We report here the mean nearest-neighbour distance and surface energy of 10 films that contain niobium, as calculated at the PET-MAD-S 1.6 level in UPET.

```
crystal          crystal structure    film  mean nearest-neighbour distance (Å)  surface energy (J/m²)
Nb2RuWN3(100)                 Imm2   6.3 Å                                2.087                    1.8
NbSiAs(100)                 P4/nmm   5.2 Å                                2.587                    2.1
NbP(11-20)                 WC type   8.3 Å                                2.497                    2.5
Ta2NbRu3(110)               P4/mmm   4.3 Å                                2.570                    2.5
Nb2Mo3(100)                   C2/m  19.6 Å                                2.684                    2.9
ScNbC2(11-20)                 R-3m   7.9 Å                                2.162                    3.1
Ta2NbCN2(010)                 Amm2   4.6 Å                                2.011                    3.2
Nb2W2Mo(100)                  C2/m  19.7 Å                                2.684                    3.4
TiNbB2(100)                 Pmn2_1   4.6 Å                                2.036                    3.4
HfNb2VC4(11-20)                R3m   7.9 Å                                2.112                    3.5
```

The highest surface energy in the table is that of HfNb2VC4(11-20) (3.5 J/m²), and the lowest is that of Nb2RuWN3(100) (1.8 J/m²). The surface energy gives no useful indication of the mean nearest-neighbour distance for the crystals listed here. Separating the table into the 3 crystals that contain carbon and the others gives mean surface energies of 3.3 J/m² and 2.7 J/m² respectively.